Calculated mean nearest-neighbour distance and density of states near the Fermi level of crystals of three elements

This table holds calculated mean nearest-neighbour distance and density of states near the Fermi level of 8 crystals of three elements. Method: r2SCAN, program: unnamed code.

| crystal | mean nearest-neighbour distance (Å) | DOS within 0.2 eV of the Fermi level (states/eV per atom) |
|---|---|---|
| TiV2C2 (R-3m) | 2.0362 | 0.3 |
| Ti4Al5Ag (P4/mmm) | 2.8178 | 0.7 |
| Hf2RuC (P6_3/mmc) | 2.4045 | 0.6 |
| TaPt2Mo (Pmm2) | 2.7644 | 0.4 |
| TaNb2N3 (P-6m2) | 2.2248 | 0.1 |
| Ti2ZnSn (Pmmm) | 2.7823 | 0.7 |
| Ir4SiGe (P-6m2) | 2.5144 | 0.5 |
| TiAlIr (I4mm) | 2.6208 | 0.7 |

Split by whether they contain titanium, the crystals give mean density of states near the Fermi level values of 0.6 states/eV per atom (4 crystals) and 0.4 states/eV per atom (the rest). Where the density of states near the Fermi level is higher, the mean nearest-neighbour distance is usually larger too. The trend fails for Hf2RuC against TaPt2Mo. Density of states near the Fermi level: 0.6 states/eV per atom and 0.4 states/eV per atom. Mean nearest-neighbour distance: 2.4045 Å and 2.7644 Å. So Hf2RuC has the higher density of states near the Fermi level, yet its mean nearest-neighbour distance is smaller.